Table of band gaps for crystals of space group Cm that contain nitrogen

The following table holds the band gaps of 11 crystals of space group Cm that contain nitrogen. The values come from calculations in FLEUR MaX-R8.1 with LDA. The geometries had been relaxed with r2SCAN before the present calculations. The mean atomic mass is taken from the formula, not calculated.

| crystal | band gap (eV) | mean atomic mass (u) |
|---|---|---|
| Al2AsN | 1.4 | 36 |
| Sc3Al2InN6 | 1.1 | 32 |
| Y2AlIn3N6 | 0.5 | 53 |
| YSc4InN6 | 0.5 | 39 |
| AlIn3N4 | 0.4 | 53 |
| YScAlN3 | 0.3 | 34 |
| Y2Sc3AlN6 | 0.2 | 35 |
| NbN | 0.0 | 53 |
| WN | 0.0 | 99 |
| Hf5P2CN2 | 0.0 | 99 |
| TiWN | 0.0 | 82 |

The 6 crystals that contain aluminium have a mean band gap of 0.7 eV, the others a mean of 0.1 eV. Crystals with a larger band gap tend to have a lower mean atomic mass. Y2AlIn3N6 and Y2Sc3AlN6 depart from this tendency. The band gap of Y2AlIn3N6 is larger (0.5 eV against 0.2 eV), but its mean atomic mass is higher (53 u against 35 u).